Electron affinity and ionisation energy of films with (010) faces that contain oxygen: calculated values

The table below gives the electron affinity and ionisation energy of 11 films with (010) faces that contain oxygen, calculated with PBEsol in Quantum ESPRESSO.

```
crystal	crystal structure	film	electron affinity (eV)	ionisation energy (eV)
LiYO2(010)	P2_1/c	6.1 Å	1.722	4.599
AlInO3(010)	Cc	12.1 Å	4.407	6.589
Ta2O5(010)	Pmmn	19.5 Å	4.708	5.640
BaSr4O5(010)	Immm	7.8 Å	1.239	3.394
NaHO(010)	P2_1/m	8.4 Å	1.509	4.239
Li4SiGeO6(010)	Cm	4.7 Å	1.859	5.923
ZrHfO4(010)	P2_1/m	7.2 Å	2.300	5.846
NbAlO4(010)	P2_12_12	4.9 Å	3.969	6.581
LiGaO2(010)	Pna2_1	9.6 Å	3.682	6.537
GaAuO3(010)	Cc	6.3 Å	5.000	6.527
NbGaO4(010)	P2/c	16.7 Å	4.544	7.432
```

The electron affinity and the ionisation energy tend to rise together: crystals with a larger electron affinity mostly show a higher ionisation energy. An exception can be seen in Ta2O5(010), whose electron affinity (4.708 eV) is larger than that of LiGaO2(010) (3.682 eV), while its ionisation energy (5.640 eV) is lower than that of LiGaO2(010) (6.537 eV). Comparing GaAuO3(010) with AlInO3(010) gives a further counterexample: the electron affinity is 5.000 eV for GaAuO3(010) and 4.407 eV for AlInO3(010), whereas the ionisation energy is 6.527 eV for GaAuO3(010) and 6.589 eV for AlInO3(010), so the ionisation energy of GaAuO3(010) is lower despite its larger electron affinity.